**Calculated mean nearest-neighbour distances for crystals of space group P3m1**

Using PBE in VASP 6.6.1, we calculated the mean nearest-neighbour distances of 10 crystals of space group P3m1, which the table below summarizes. The mean atomic mass is not a calculated result but follows directly from the chemical formula.

| crystal | mean nearest-neighbour distance (Å) | mean atomic mass (u) |
|---|---|---|
| GaAlN2 | 1.92 | 31.18 |
| TiVCN | 2.11 | 31.21 |
| Si11Ge | 2.37 | 31.80 |
| ScInAsN | 2.31 | 62.18 |
| Ta2Nb2CN3 | 2.20 | 75.22 |
| Ge2SnTeS2 | 2.72 | 75.95 |
| Cd2AsCl | 2.65 | 83.80 |
| Ta2W3MoN6 | 1.98 | 91.12 |
| Ag5Hg | 2.92 | 123.32 |
| ZrHfTi2W8 | 2.79 | 153.01 |

Values of the mean nearest-neighbour distance lie between 1.92 Å, for GaAlN2, and 2.92 Å, for Ag5Hg. Crystals with a larger mean nearest-neighbour distance tend to have a higher mean atomic mass as well. The trend does not hold for Si11Ge and Ta2W3MoN6. Although the mean nearest-neighbour distance of Si11Ge is larger (2.37 Å compared with 1.98 Å), its mean atomic mass is lower, at 31.80 u against 91.12 u.